## A computational survey of maximum atomic spin moments in crystals that contain platinum

Using VASP at the rSCAN level, we have calculated the maximum atomic spin moments of 13 crystals that contain platinum. The results are collected in the table below. The calculations employ structures relaxed in advance with PBE. The mean atomic mass is not a calculated quantity but follows directly from the chemical formula.

```
crystal,mean atomic mass (u),max. spin moment of an atom (μB)
MnPt3 (Cu3Au type),160,4.04
MnAlPt2 (Heusler),118,4.04
MnFeNi3Pt3 (P4mm),109,3.86
Mn2Fe3Ni3Pt4 (Amm2),103,3.77
Fe2CoPt3Rh2 (Pmm2),120,3.37
Fe2CoNiPt3Rh (Pmm2),115,3.36
Fe2CoNi2Pt3 (Pmm2),109,3.35
Fe3Ni7Pt2 (Pmmm),81,3.32
Fe2Co3Pt3 (P-4m2),109,3.26
FeNi2Pt (P4mm),92,3.10
CoPt (P4/mmm),127,2.17
NiAgPt2 (P4/mmm),139,0.90
Ni2PdPt (P4mm),105,0.86
```

The maximum atomic spin moment of Fe2CoNiPt3Rh (3.36 μB) is very close to that of Fe3Ni7Pt2 (3.32 μB), whereas their mean atomic masses are distinctly different, at 115 u and 81 u respectively. Within this set, the mean atomic mass shows no evident dependence on the maximum atomic spin moment. Among the 4 crystals that contain manganese, the mean maximum atomic spin moment is 3.93 μB. The remaining crystals have a mean of 2.63 μB.